CP2K 2026.2 was used to compute the maximum gap near the Fermi level and defect formation energy of 9 point defects in crystals that contain oxygen with PBE. The table collects the results.

<table>
<tr><th>crystal</th><th>crystal structure</th><th>defect</th><th>max. gap near the Fermi level (eV)</th><th>defect formation energy (eV)</th></tr>
<tr><td>SiO2</td><td>Pna2_1</td><td>Cu interstitial, cell of 25 atoms</td><td>1.636</td><td>4.061</td></tr>
<tr><td>WO3</td><td>P4/nmm</td><td>O vacancy (next to 1 W), cell of 31 atoms</td><td>0.711</td><td>0.927</td></tr>
<tr><td>Bi2SeO2</td><td>I4/mmm</td><td>Se-on-Bi antisite, cell of 25 atoms</td><td>0.279</td><td>2.655</td></tr>
<tr><td>ZrHfO4</td><td>P2_1</td><td>Hf interstitial, cell of 25 atoms</td><td>2.177</td><td>4.934</td></tr>
<tr><td>NaLiTaNbO6</td><td>C2</td><td>Na interstitial, cell of 31 atoms</td><td>3.634</td><td>0.488</td></tr>
<tr><td>ZrTiPb2O6</td><td>Pmm2</td><td>O vacancy (next to 2 Ti), cell of 29 atoms</td><td>1.313</td><td>4.254</td></tr>
<tr><td>Zn2GeSnO6</td><td>R3</td><td>Sn-on-Ge antisite, cell of 40 atoms</td><td>1.182</td><td>0.434</td></tr>
<tr><td>CrPb2O5</td><td>C2/m</td><td>Pb vacancy (3-fold site), cell of 31 atoms</td><td>1.153</td><td>3.965</td></tr>
<tr><td>CaSc2CO2</td><td>I4/mmm</td><td>C vacancy, cell of 29 atoms</td><td>0.413</td><td>1.472</td></tr>
</table>

Knowing the defect formation energy of a crystal in this table tells you little about its maximum gap near the Fermi level. At the top for maximum gap near the Fermi level stands the Na interstitial in NaLiTaNbO6, with 3.634 eV. At the bottom stands the Se-on-Bi antisite in Bi2SeO2, with 0.279 eV.